Below are the band gap, mean nearest-neighbour distance and density of 6 crystals that contain zinc. All values come from rev-vdW-DF2 calculations run in CP2K.

| crystal | structure | band gap (eV) | mean nearest-neighbour distance (Å) | density (g/cm³) |
|---|---|---|---|---|
| ZnCdP2S6 | C2 | 1.74 | 2.17 | 3.4 |
| RbZn4As3 | P4/mmm | 0.00 | 2.69 | 5.2 |
| LuZn | CsCl type | 0.00 | 3.00 | 9.6 |
| Zn3SnS4 | P4/mmm | 0.00 | 2.51 | 4.9 |
| Zn3SnSe4 | P4/mmm | 0.00 | 2.66 | 6.0 |
| Zn3SnTe4 | P4/mmm | 0.00 | 2.88 | 6.4 |

The highest density in the table belongs to LuZn, at 9.6 g/cm³, and the lowest to ZnCdP2S6, at 3.4 g/cm³. Where the mean nearest-neighbour distance is larger, the density is usually higher too. For RbZn4As3 and Zn3SnSe4, things go the other way: RbZn4As3 leads in mean nearest-neighbour distance with 2.69 Å against 2.66 Å, but its density is lower, at 5.2 g/cm³ compared with 6.0 g/cm³. For Zn3SnS4 4.9 g/cm³, Zn3SnSe4 6.0 g/cm³, Zn3SnTe4 6.4 g/cm³, the density increases steadily as one element moves down its group.